The table lists the lattice parameter a and elastic constant C11 of 15 crystals with the antifluorite structure, calculated with PET-MAD-S 1.6 in UPET 0.3.1.

\begin{tabular}{lrr}
\hline
crystal & a (Å) & C11 (GPa) \\
\hline
Ga2Au & 6.092 & 102.18 \\
Zn2Au & 6.053 & 82.56 \\
Li2Pb & 6.588 & 16.54 \\
Al2Cu & 5.762 & 168.94 \\
Mg2Si & 6.330 & 129.25 \\
Zn2Pt & 5.929 & 127.25 \\
Mg2Sb & 6.848 & 42.93 \\
Cd2C & 5.829 & 198.46 \\
In2Pt & 6.408 & 119.11 \\
Zn2Si & 5.872 & 97.34 \\
Al2Au & 6.028 & 134.65 \\
Zn2C & 5.131 & 304.73 \\
Zn2Sn & 6.345 & 65.63 \\
In2Pb & 7.345 & 31.08 \\
Zn2Ge & 5.974 & 91.41 \\
\hline
\end{tabular}

- The elastic constant C11 ranges from 16.54 GPa for Li2Pb to 304.73 GPa for Zn2C.
- There is a tendency for the elastic constant C11 to be lower when the lattice parameter a is larger.
- Mg2Si and Zn2Si run counter to this tendency. The lattice parameter a of Mg2Si (6.330 Å) exceeds that of Zn2Si (5.872 Å), whereas the elastic constant C11 of Mg2Si (129.25 GPa) is higher than that of Zn2Si (97.34 GPa).
- Down the group, the elastic constant C11 falls without a break: Zn2C 304.73 GPa, Zn2Si 97.34 GPa, Zn2Ge 91.41 GPa, Zn2Sn 65.63 GPa.